# Refractive indices at 589 nm across crystals with the cubic perovskite structure

Table of refractive indices at 589 nm for 6 crystals with the cubic perovskite structure. The calculations were done in VASP with G0W0+BSE. The crystal structures were relaxed beforehand with HSE06. The column for mean atomic mass is just taken from the formula, no calculation involved.

```
crystal  refractive index at 589 nm  mean atomic mass (u)
YAlO3                           2.1                  32.8
NaCdF3                          1.5                  38.5
KCdF3                           1.5                  41.7
LaAlO3                          2.2                  42.8
RbCdF3                          1.5                  51.0
CsCdF3                          1.6                  60.5
```

Sorting by mean atomic mass leaves the refractive index at 589 nm column without any clear trend.